Formation energy, minimum direct gap and volume per atom calculated for crystals that contain germanium

Calculated values of the formation energy, minimum direct gap and volume per atom are reported for 14 crystals that contain germanium. GPAW was used throughout, with PBEsol as the method.

```
crystal             formation energy (eV/atom)  minimum direct gap (eV)  volume per atom (Å³)
SiGe3 (P-6m2)                             0.02                      0.2                  22.2
HgGeSe2 (Pmn2_1)                         -0.17                      0.5                  23.4
In2Cd3GeO8 (Cm)                          -1.37                      0.5                  13.5
CsGeI2Br (Pmm2)                          -1.12                      0.5                  38.4
GeSnSeS (Pmc2_1)                         -0.38                      0.8                  22.6
CsGeI2F (Pm)                             -1.47                      0.9                  36.5
Rb3LiGe4 (Pnma)                          -0.25                      1.0                  31.4
WGe3O8 (C2)                              -1.53                      1.1                  16.3
Ba2HfGeO6 (P4/mmm)                       -2.82                      1.8                  13.3
HfGeO4 (P-42_1m)                         -2.55                      2.4                  11.0
Si2GeSnO8 (Cmmm)                         -2.16                      2.5                   9.3
HfSi2GeO8 (C2/m)                         -2.56                      3.1                   9.4
Si2GeSnO8 (P-4m2)                        -2.04                      3.3                  20.8
CsKGeH6O6 (R3)                           -1.39                      3.9                  10.8
```

A tendency for the minimum direct gap to be smaller in crystals whose volume per atom is larger can be seen in the table. An exception is found for CsGeI2F and SiGe3. The volume per atom of CsGeI2F is larger (36.5 Å³ against 22.2 Å³), yet its minimum direct gap is larger (0.9 eV against 0.2 eV). Of all entries, CsGeI2Br shows the largest volume per atom (38.4 Å³) and Si2GeSnO8 (Cmmm) the smallest (9.3 Å³). Averaged over the 8 crystals that contain oxygen, the volume per atom is 13.1 Å³. For the rest of the table, the average is 29.1 Å³. A similar volume per atom does not imply a similar minimum direct gap, as shown by HfGeO4 (11.0 Å³, 2.4 eV) and CsKGeH6O6 (10.8 Å³, 3.9 eV).